**Calculated formation energy and band gap of crystals of space group I4/mmm that contain oxygen**

For 12 crystals of space group I4/mmm that contain oxygen, the formation energy and band gap come from calculations with LDA in Quantum ESPRESSO 7.5. The table collects them. Unlike the other columns, the mean atomic mass was not calculated. It is taken from the formula.

| crystal | mean atomic mass (u) | formation energy (eV/atom) | band gap (eV) |
|---|---|---|---|
| Ca2LiLaTi4O12 | 30.5 | −3.4312 | 1.934 |
| Li4WO4 | 30.6 | −2.1331 | 0.359 |
| Sr2LiLaTi4O12 | 35.2 | −3.4708 | 1.907 |
| Ba2CaZr4PbO12 | 53.9 | −3.3963 | 3.374 |
| Al2SeO2 | 33.0 | −2.1357 | 0.000 |
| La2Ag2Ge3O10 | 51.3 | −2.1669 | 0.370 |
| Sr4ZrTiMn2O12 | 39.6 | −3.0958 | 0.000 |
| Ba2LiLaTi4O12 | 40.2 | −3.4398 | 1.871 |
| Ba2GaInO4F2 | 56.1 | −2.7694 | 1.405 |
| Cu4WO4 | 55.8 | −0.9453 | 0.220 |
| La2Hf3Ag2O10 | 69.9 | −3.0954 | 1.465 |
| Ba2GaFeO4F2 | 50.2 | −2.6770 | 0.000 |

In general, a higher formation energy goes with a smaller band gap. La2Ag2Ge3O10 and Sr4ZrTiMn2O12 break the tendency. With −2.1669 eV/atom, La2Ag2Ge3O10 has a higher formation energy than Sr4ZrTiMn2O12, which has −3.0958 eV/atom. Yet the band gap of La2Ag2Ge3O10, 0.370 eV, is larger than that of Sr4ZrTiMn2O12, 0.000 eV. Li4WO4 and Ba2GaFeO4F2 also break the trend. Li4WO4 has the higher formation energy (−2.1331 eV/atom against −2.6770 eV/atom), but its band gap is larger (0.359 eV against 0.000 eV). With almost equal formation energies (−3.0958 eV/atom and −3.0954 eV/atom), Sr4ZrTiMn2O12 and La2Hf3Ag2O10 still differ clearly in band gap: 0.000 eV against 1.465 eV. Consider the series Ca2LiLaTi4O12 1.934 eV, Sr2LiLaTi4O12 1.907 eV, Ba2LiLaTi4O12 1.871 eV. One element moves down its group, and the band gap goes down each time.